For 10 crystals that contain oxygen, band gaps were calculated with LAK using VASP and are tabulated below. The structures used here were relaxed with r2SCAN in advance. Mean atomic masses follow from the formulas, not from the calculations. These calculations do not show whether all of these crystals can be made. Some exist only on paper.

| crystal | structure | band gap (eV) | mean atomic mass (u) |
|---|---|---|---|
| HfTi2MoO8 | Cmmm | 0.00 | 42 |
| WO3 | P6/mmm | 1.17 | 58 |
| CdGeO3 | R-3c | 2.14 | 47 |
| LiSn2BiO6 | R3 | 2.97 | 55 |
| Ba3HfSn2O9 | Cmmm | 3.20 | 65 |
| LaLuSc2O6 | P-3m1 | 3.61 | 50 |
| LaYO3 | Cm | 4.00 | 55 |
| BaSrZr2O6 | Pmma | 4.08 | 50 |
| ZrO2 | Pca2_1 | 4.50 | 41 |
| ZrHf2SiO8 | C222 | 4.67 | 50 |

Of all entries, ZrHf2SiO8 has the largest band gap and HfTi2MoO8 the smallest band gap, at 4.67 eV and 0.00 eV. These entries show no clear dependence of the band gap on the mean atomic mass. Averaged over the 3 crystals that contain zirconium, the band gap is 4.42 eV. Over the others it is 2.44 eV.